## Calculated band gap and mean nearest-neighbour distance of films with (100) faces that contain tellurium

Each row gives the band gap and mean nearest-neighbour distance of one of 10 films with (100) faces that contain tellurium, as calculated with r2SCAN in the unnamed plane-wave code.

| crystal | crystal structure | film | band gap (eV) | mean nearest-neighbour distance (Å) |
|---|---|---|---|---|
| ZnHg2TeS2(100) | Imm2 | 4.3 Å | 1.9 | 2.39 |
| ThSbTe(100) | P4/nmm | 6.6 Å | 0.0 | 3.14 |
| ZrGeTe(100) | P4/nmm | 9.6 Å | 0.0 | 2.83 |
| GaIn3Te4(100) | I-42m | 8.3 Å | 0.8 | 2.85 |
| La4InTe3(100) | I4/mmm | 16.0 Å | 0.0 | 3.20 |
| LaBiTeO2(100) | I4mm | 8.1 Å | 1.8 | 2.38 |
| ZnCd4Te4Se(100) | I-4m2 | 9.0 Å | 1.8 | 2.69 |
| MgZn2Te3(100) | Imm2 | 8.7 Å | 2.6 | 2.63 |
| ThGeTe(100) | I4/mmm | 8.3 Å | 0.0 | 2.95 |
| Mg2Cd2HgTeSe4(100) | C2 | 9.7 Å | 1.6 | 2.57 |

- As a rule, a larger band gap goes with a smaller mean nearest-neighbour distance, though not in every case.
- The tendency fails for MgZn2Te3(100) and LaBiTeO2(100). Although MgZn2Te3(100) has the larger band gap (2.6 eV against 1.8 eV), its mean nearest-neighbour distance is larger (2.63 Å against 2.38 Å).
- The 3 crystals that contain zinc have a mean band gap of 2.1 eV, the others one of 0.6 eV.